Table of calculated formation energy, volume per atom and minimum optical phonon frequency for crystals that contain tin

For 8 crystals that contain tin, the formation energy, volume per atom and minimum optical phonon frequency were calculated with MACE-MPA-0 using MACE. The results are collected in the following table.

| crystal | formation energy (eV/atom) | volume per atom (Å³) | min. optical phonon at Γ (cm⁻¹) |
|---|---|---|---|
| VMn2Sn (Ama2) | 0.028 | 14.97 | 27.13 |
| CuAgPtSn (F-43m) | -0.117 | 16.90 | 80.94 |
| Zr2HfSnTe8 (P2/m) | -0.686 | 35.03 | 25.92 |
| SrTi2SnSe6 (P4/mmm) | -0.916 | 24.71 | -111.63 |
| ZnSnO3 (Ibam) | -1.495 | 18.26 | -98.54 |
| CaGeSn2O6 (P4/mmm) | -1.673 | 13.36 | -233.97 |
| HfRuSn2O6 (Fm-3m) | -1.829 | 13.42 | -156.77 |
| Sr3Ti2SnO9 (Cmmm) | -2.969 | 12.75 | -175.17 |

No crystal in the table exceeds the formation energy of VMn2Sn, which is 0.028 eV/atom, and none falls below that of Sr3Ti2SnO9, which is -2.969 eV/atom. In general, the formation energy is higher where the minimum optical phonon frequency is higher, with some exceptions.

Not every pair follows the trend, however. CuAgPtSn has a higher minimum optical phonon frequency than VMn2Sn, with 80.94 cm⁻¹ compared with 27.13 cm⁻¹, but its formation energy of -0.117 eV/atom is lower than the 0.028 eV/atom of VMn2Sn. Among the crystals in the table, 4 contain oxygen. Their mean formation energy is -1.992 eV/atom, while that of the rest is -0.423 eV/atom. Negative entries in the phonon frequency table represent imaginary frequencies. Their presence means the structure is not stable in the form considered.